## Results for point defects in crystals that contain carbon: change in volume per atom and density of states near the Fermi level

This table collects calculated change in volume per atom and density of states near the Fermi level for 8 point defects in crystals that contain carbon. The calculations used r2SCAN and were carried out in VASP.

```
crystal	crystal structure	defect	change in volume (%)	DOS within 0.4 eV of the Fermi level (states/eV per atom)
Hf5CN4	R-3m	8.33% O	0.13	0.267
Si5Ge2C3	Cm	10% Ga	-0.53	0.107
Zr2Ti2C3N	R3m	25% Nb	1.03	0.232
Si3C	C2/m	12.5% B	0.19	0.075
TaNbC2	P4/mmm	12.5% Ti	-0.47	0.322
Cr2AlC	P6_3/mmc	25% V	2.05	0.725
Ge5C	I-4m2	In-doped, cell of 30 atoms	4.95	0.123
YC2	I4/mmm	Zr-doped, cell of 24 atoms	-2.52	0.262
```

Across the table, Cr2AlC with 25% V is at the top end of the density of states near the Fermi level range with 0.725 states/eV per atom, and Si3C with 12.5% B is at the bottom end with 0.075 states/eV per atom. The data give no clear connection between density of states near the Fermi level and change in volume per atom.